For 7 crystals of two elements we computed the minimum direct gaps at the PBE0 level in VASP. The results are given in the following table. The crystal structures used here had been relaxed beforehand with PBE. Unlike the other columns, the mean atomic mass is simply worked out from the formula.

| crystal | structure | minimum direct gap (eV) | mean atomic mass (u) |
|---|---|---|---|
| MgH2 | rutile | 6.45 | 8.8 |
| SiO2 | P4_32_12 | 8.06 | 20.0 |
| V2O5 | R-3m | 4.08 | 26.0 |
| ScN | P6_3/mmc | 3.06 | 29.5 |
| ScN | rock salt | 2.72 | 29.5 |
| Si3Sn | P-4m2 | 1.76 | 50.7 |
| In2O3 | P-3m1 | 2.65 | 55.5 |

- The minimum direct gap is largest for SiO2 (8.06 eV) and smallest for Si3Sn (1.76 eV).
- As a rule of thumb for this table, the larger the minimum direct gap, the lower the mean atomic mass, although the trend is not strict.
- The trend does not hold for SiO2 and MgH2. The minimum direct gap is 8.06 eV for SiO2 and 6.45 eV for MgH2, while the mean atomic mass is 20.0 u for SiO2, which is higher than the 8.8 u of MgH2.